This table lists 11 films that contain oxygen. For each one it gives the band gap, surface energy and electron affinity. All values were calculated with PBEsol in VASP.

<table>
<tr><th>crystal</th><th>crystal structure</th><th>film</th><th>band gap (eV)</th><th>surface energy (J/m²)</th><th>electron affinity (eV)</th></tr>
<tr><td>TaCrO4(100)</td><td>Pmn2_1</td><td>9.1 Å</td><td>0.28</td><td>1.30</td><td>4.753</td></tr>
<tr><td>TiSiO4(100)</td><td>Cmmm</td><td>15.6 Å</td><td>0.92</td><td>0.86</td><td>6.600</td></tr>
<tr><td>ZnGeO3(11-20)</td><td>R3c</td><td>5.0 Å</td><td>1.27</td><td>1.09</td><td>5.233</td></tr>
<tr><td>CdSnO3(001)</td><td>Pnma</td><td>8.2 Å</td><td>0.76</td><td>1.20</td><td>5.894</td></tr>
<tr><td>Li2TiO3(010)</td><td>Immm</td><td>7.9 Å</td><td>3.13</td><td>0.58</td><td>2.931</td></tr>
<tr><td>ZrSiO4(100)</td><td>I-4m2</td><td>3.7 Å</td><td>3.78</td><td>0.74</td><td>3.603</td></tr>
<tr><td>In2O3(0001)</td><td>R-3c</td><td>19.3 Å</td><td>1.15</td><td>1.23</td><td>5.258</td></tr>
<tr><td>Y2O3(0001)</td><td>R-3c</td><td>7.5 Å</td><td>2.87</td><td>1.49</td><td>1.364</td></tr>
<tr><td>ZnSiO3(11-20)</td><td>R3m</td><td>7.8 Å</td><td>2.73</td><td>0.01</td><td>4.352</td></tr>
<tr><td>TaNbO5(100)</td><td>Pmn2_1</td><td>5.8 Å</td><td>2.24</td><td>0.73</td><td>3.930</td></tr>
<tr><td>ZrHfO4(010)</td><td>Pc</td><td>5.2 Å</td><td>3.90</td><td>1.32</td><td>3.443</td></tr>
</table>

For the band gap, the two ends are ZrHfO4(010) at 3.90 eV and TaCrO4(100) at 0.28 eV. Now compare the electron affinity with the band gap. A larger electron affinity mostly comes with a smaller band gap. Here's an exception. The electron affinity of TiSiO4(100), 6.600 eV, is larger than the 4.753 eV of TaCrO4(100). Even so, the band gap of TiSiO4(100) is larger: 0.92 eV, where TaCrO4(100) has 0.28 eV.